The table lists substitution energy and distance to the site's neighbours for 14 point defects in crystals that contain strontium, calculated with PET-OMAD-S in UPET 0.3.1.

\begin{tabular}{lrrrr}
\hline
crystal & crystal structure & defect & substitution energy (eV) & mean distance to neighbours (Å) \\
\hline
SrNb3O6 & R3m & Y-doped, cell of 70 atoms & -0.4 & 2.607 \\
Sr2TiPbO6 & P4mm & Ta-doped, cell of 40 atoms & -0.2 & 1.836 \\
SrGa2Au2 & Cmme & Al-doped, cell of 30 atoms & -0.1 & 2.560 \\
SrSi2 & P4\_132 & Ga-doped, cell of 24 atoms & -0.1 & 2.423 \\
SrCu2O3 & Pmmn & La-doped, cell of 48 atoms & 0.0 & 2.590 \\
SrAg2Si2 & I4/mmm & Sn-doped, cell of 25 atoms & 0.1 & 2.575 \\
SrPb3Se2S2 & R-3m & Ba-doped, cell of 32 atoms & 0.2 & 3.159 \\
SrPd2As2 & P4/mmm & Pt-doped, cell of 30 atoms & 0.2 & 2.558 \\
Sr2TiRuO6 & P4/mmm & Ba-doped, cell of 40 atoms & 0.3 & 2.797 \\
SrHg & CsCl type & Ag-doped, cell of 32 atoms & 0.8 & 3.376 \\
Sr3Ca2O5 & C2/m & Ba-doped, cell of 30 atoms & 0.9 & 2.628 \\
SrCaCu2Sb2 & P-3m1 & Pb-doped, cell of 24 atoms & 1.4 & 2.901 \\
BaSrSi4 & P2/m & Rb-doped, cell of 24 atoms & 1.5 & 3.260 \\
SrAlAg2Sb & I4mm & Na-doped, cell of 25 atoms & 1.8 & 3.529 \\
\hline
\end{tabular}

The substitution energy is highest for Na-doped SrAlAg2Sb (1.8 eV) and lowest for Y-doped SrNb3O6 (-0.4 eV). Crystals with a larger distance to the site's neighbours mostly have a higher substitution energy. Compared with Pt-doped SrPd2As2, Y-doped SrNb3O6 has the larger distance to the site's neighbours (2.607 Å against 2.558 Å), yet its substitution energy of -0.4 eV is lower than the 0.2 eV of Pt-doped SrPd2As2. The energies given are for neutral defects, taking the pure elements as the source and sink of atoms.